We calculated the formation energy and mean nearest-neighbour distance for 17 crystals of space group P3m1 that contain tin, using r2SCAN in GPAW, and collected the results in the table that follows. Keep in mind that the mean atomic mass is fixed by the formula and isn't calculated.

| crystal | mean atomic mass (u) | formation energy (eV/atom) | mean nearest-neighbour distance (Å) |
|---|---|---|---|
| La2MgAu2Sn | 135.80 | -0.755 | 2.93 |
| Sn3TeSeS | 99.13 | -0.347 | 2.90 |
| HgSnS2 | 95.86 | -0.352 | 2.84 |
| SiGe4Sn3 | 84.34 | 0.079 | 2.55 |
| Si7Ge2Sn7 | 73.30 | 0.170 | 2.53 |
| Ge11Sn5 | 87.03 | 0.067 | 2.53 |
| Ge11Sn | 76.47 | 0.026 | 2.47 |
| Si3Sn4C | 71.39 | 0.647 | 2.43 |
| Si3Sn | 50.74 | 0.151 | 2.42 |
| SnPb2C | 136.28 | 0.752 | 2.42 |
| Ge5Sn2C | 76.57 | 0.328 | 2.35 |
| GeSnPbC | 102.64 | 0.768 | 2.35 |
| SiSnPbC | 91.50 | 0.548 | 2.32 |
| Ge4SnC | 70.21 | 0.542 | 2.27 |
| HfGeSnC | 95.46 | 0.423 | 2.26 |
| Ge3Sn2C3 | 61.42 | 0.676 | 2.00 |
| SnC5 | 29.79 | 1.181 | 1.66 |

If you run down the column, La2MgAu2Sn has the largest mean nearest-neighbour distance at 2.93 Å, and SnC5 has the smallest at 1.66 Å. On the whole, the higher the formation energy, the smaller the mean nearest-neighbour distance, as a rule rather than without fail. The tendency does not hold for every pair. SnPb2C has the higher formation energy (0.752 eV/atom against 0.423 eV/atom for HfGeSnC), yet its mean nearest-neighbour distance of 2.42 Å is larger than that of HfGeSnC, at 2.26 Å.